This table covers 7 strontium vacancies. It gives their maximum atomic spin moment and maximum shift of a host atom, calculated with PBE. The program was Quantum ESPRESSO.

| crystal | crystal structure | defect | max. spin moment of an atom (μB) | max. shift of a host atom (Å) |
|---|---|---|---|---|
| BaSrF4 | R-3m | Sr vacancy, cell of 23 atoms | 0.2 | 0.29 |
| Sr2Co2O5 | P4/mmm | Sr vacancy, cell of 35 atoms | 2.2 | 0.15 |
| Ba3SrO4 | Pm-3m | Sr vacancy, cell of 31 atoms | 0.1 | 0.31 |
| Sr2Ta2O7 | Fd-3m | Sr vacancy, cell of 43 atoms | 0.6 | 0.13 |
| BaSr2P2O8 | R-3m | Sr vacancy, cell of 25 atoms | 0.2 | 0.38 |
| SrTiO3 | cubic perovskite | Sr vacancy, cell of 39 atoms | 0.0 | 0.08 |
| SrO | rock salt | Sr vacancy, cell of 31 atoms | 0.2 | 0.20 |

In this table the maximum shift of a host atom and the maximum atomic spin moment show no clear relation. Of the crystals listed, 3 contain barium. Mean maximum shift of a host atom: 0.33 Å. Mean for the remainder: 0.14 Å.